# Computed density and mean nearest-neighbour distance for crystals of space group Imm2

Using PBE+D3 as implemented in CP2K, we computed the density and mean nearest-neighbour distance of 10 crystals of space group Imm2. The table below summarizes these values.

```
crystal,density (g/cm³),mean nearest-neighbour distance (Å)
Al3B2Sb4As,4.6,2.442
AlIn2Sb3,5.1,2.741
In3As2P,5.2,2.605
GaIn2AsP2,4.8,2.505
Al2Ga3Sb3P2,4.4,2.476
Cd3Te2Se,5.6,2.718
In3Sb2As,5.5,2.735
AlGaInSb3,5.0,2.720
Ag2IBr,6.6,2.903
Ge2Sn,5.2,2.566
```

The density ranges from 4.4 g/cm³ for Al2Ga3Sb3P2 up to 6.6 g/cm³ for Ag2IBr. As a rule, though not without exceptions, a higher density goes along with a larger mean nearest-neighbour distance in this set.

Compare Cd3Te2Se with AlIn2Sb3. The density is higher for Cd3Te2Se (5.6 g/cm³ against 5.1 g/cm³), but the mean nearest-neighbour distance of Cd3Te2Se is smaller (2.718 Å against 2.741 Å). Of the entries, 4 crystals contain aluminium, and their mean density is 4.8 g/cm³, whereas the remaining crystals average 5.5 g/cm³.